The table lists the maximum atomic spin moment, band gap and lattice parameter a of 8 crystals of space group Fm-3m that contain oxygen. All values were calculated with PBEsol in the unnamed code.

| crystal | max. spin moment of an atom (μB) | band gap (eV) | a (Å) |
|---|---|---|---|
| Pr2TiZnO6 | 2.0 | 0.0 | 7.75 |
| Sc2AlFeO6 | 0.9 | 0.0 | 7.22 |
| Pr2TiCoO6 | 2.1 | 0.0 | 7.60 |
| Ca2GaOsO6 | 1.1 | 0.0 | 7.70 |
| Ba2FeBiO6 | 2.4 | 0.0 | 8.24 |
| PaBa2SmO6 | 4.9 | 0.0 | 8.82 |
| Sr2TiRuO6 | 1.1 | 0.0 | 7.79 |
| Ba2InOsO6 | 1.3 | 0.2 | 8.20 |

PaBa2SmO6 has the largest lattice parameter a in the table, 8.82 Å. Sc2AlFeO6 has the smallest lattice parameter a, 7.22 Å. Sorting by lattice parameter a roughly sorts by maximum atomic spin moment too. Crystals with a larger lattice parameter a mostly have a larger maximum atomic spin moment.

Compare Sr2TiRuO6 and Pr2TiCoO6. Sr2TiRuO6 has the larger lattice parameter a, 7.79 Å against 7.60 Å. But its maximum atomic spin moment is smaller, 1.1 μB against 2.1 μB. The 3 crystals that contain barium have a mean lattice parameter a of 8.42 Å. The others have a mean of 7.61 Å.